Table of formation energy, maximum atomic spin moment and volume per atom, calculated with PBE+U in VASP 6.6.1, covering 13 crystals that contain sodium.

| crystal | formation energy (eV/atom) | max. spin moment of an atom (μB) | volume per atom (Å³) |
|---|---|---|---|
| NaTi2MnF11 (C2/m) | -3.496 | 4.67 | 13.7 |
| KNaVF5 (Cmcm) | -3.099 | 1.89 | 15.8 |
| KNaMn2F6 (P2_1/m) | -2.998 | 4.66 | 14.4 |
| NaMn4F13 (I-4) | -2.685 | 3.88 | 12.0 |
| NaCoSiO4 (Pnma) | -2.242 | 3.08 | 11.3 |
| NaCr4TlO8 (Pmmn) | -2.055 | 2.96 | 12.5 |
| NaVMnO5 (Pmn2_1) | -2.022 | 2.91 | 13.1 |
| NaCrCoO4 (Pmmn) | -1.805 | 2.11 | 11.5 |
| NaNiSnO4 (Pmc2_1) | -1.609 | 1.39 | 12.9 |
| NaVSeO4 (P-3m1) | -1.532 | 2.70 | 13.8 |
| Na3LiNiO3 (Cc) | -1.483 | 1.61 | 14.0 |
| Na2CoNiO4 (Pc) | -1.385 | 3.19 | 13.9 |
| Na3GdIn6Au2 (P6_3/mmc) | -0.267 | 7.05 | 26.2 |

Range of volume per atom: from 11.3 Å³ for NaCoSiO4 up to 26.2 Å³ for Na3GdIn6Au2. In this table the formation energy and the volume per atom show no clear relation.